## Density and volume per atom across crystals that contain nickel

Below you'll find 8 crystals that contain nickel with their density and volume per atom. These are calculated values. The method was MEAM, run in LAMMPS. Unlike the other columns, the mean atomic mass is fixed by the formula.

| crystal | structure | density (g/cm³) | volume per atom (Å³) | mean atomic mass (u) |
|---|---|---|---|---|
| MnFe2Co2Ni7 | P2/m | 8.6 | 11.252 | 58 |
| Fe2CoNi2 | Cm | 8.4 | 11.406 | 58 |
| Fe3Co2Ni | P2/m | 8.2 | 11.594 | 57 |
| MnFeCoNi | P4mm | 8.2 | 11.496 | 57 |
| MnFe2Ni | P4mm | 7.9 | 11.771 | 56 |
| Mn2FeNi | P4/mmm | 7.9 | 11.855 | 56 |
| Al2Ni | C2/c | 4.7 | 13.314 | 38 |
| Al4Ni | I4/m | 3.8 | 14.383 | 33 |

Volume per atom and density mostly move in opposite directions. Where the volume per atom is larger, the density is usually lower. Al4Ni comes out with the largest volume per atom, 14.383 Å³. At the other end is MnFe2Co2Ni7, with 11.252 Å³.